# Elastic constant C12, density and transverse speed of sound of crystals that contain arsenic

Here I have collected elastic constant C12, density and transverse speed of sound for 12 crystals that contain arsenic. All values were calculated with SevenNet-l3i5, using SevenNet.

```
crystal      structure  C12 (GPa)  density (g/cm³)  transverse speed of sound (km/s)
Ba2Sc2As2C       P-6m2         50            4.646                             1.963
AlGa4InAs6        P3m1         37            4.864                             2.378
Ga3SbAs2          P3m1         37            5.196                             2.215
WAs2            I4/mcm        142           10.890                             2.201
Li2NbAsO6          R-3         77            4.609                             4.783
In3SbAs2          P3m1         32            5.335                             1.799
GaIn3Sb2As2        R3m         29            5.321                             1.768
AlGa3In2As6       P3m1         36            4.922                             2.352
Al3BSb3As          R3m         37            4.302                             2.429
AlAsO4          P3_221         15            3.166                             2.762
Ga5AsP4            R3m         46            4.257                             2.945
CdSnAs2          I-42d         41            5.363                             1.740
```

Across these crystals, the transverse speed of sound does not follow the elastic constant C12 in any obvious way.